GPAW calculations at the PBE+SOC level provide the minimum direct gaps listed here for 14 crystals that contain nitrogen. All calculations start from structures relaxed with PBEsol. No calculation is involved in the mean atomic mass, which is taken from the formula. Some of these crystals exist only on paper, and calculations like these cannot show whether all of them can be made.

| crystal | structure | minimum direct gap (eV) | mean atomic mass (u) |
|---|---|---|---|
| Hf2SN2 | P6_3/mmc | 1.9 | 83.41 |
| LaAlInN3 | P3m1 | 0.7 | 53.79 |
| Zr2SN2 | P6_3/mmc | 1.6 | 48.50 |
| YScInN3 | Imm2 | 1.6 | 48.45 |
| Y2GaN3 | P3m1 | 1.6 | 48.26 |
| GaN | wurtzite | 2.1 | 41.87 |
| Sc2InN3 | P-3m1 | 2.1 | 41.13 |
| YScAlN3 | Imm2 | 1.1 | 33.81 |
| ScAlGa2N4 | P-42m | 3.0 | 33.43 |
| GaAlN2 | P3m1 | 3.0 | 31.18 |
| AlGa2BN4 | P-42m | 3.0 | 29.16 |
| Sc2AlN3 | P-3m1 | 1.8 | 26.49 |
| AlN | wurtzite | 4.2 | 20.49 |
| Al2BN3 | P3m1 | 4.1 | 17.80 |

The largest minimum direct gap in the table belongs to AlN (4.2 eV), the smallest to LaAlInN3 (0.7 eV). In most cases, the crystals whose mean atomic mass is higher have a smaller minimum direct gap. One exception is Hf2SN2: its mean atomic mass is higher than that of YScAlN3 (83.41 u against 33.81 u), yet its minimum direct gap is larger (1.9 eV against 1.1 eV). A further exception is ScAlGa2N4: its mean atomic mass of 33.43 u is higher than the 26.49 u of Sc2AlN3, yet its minimum direct gap, 3.0 eV, is larger than that of Sc2AlN3 (1.8 eV). The mean atomic mass of YScAlN3 is 33.81 u, close to the 33.43 u of ScAlGa2N4, yet the minimum direct gap is 1.1 eV against 3.0 eV. Minimum direct gap averages 1.4 eV among the 3 crystals that contain yttrium and 2.5 eV among the others.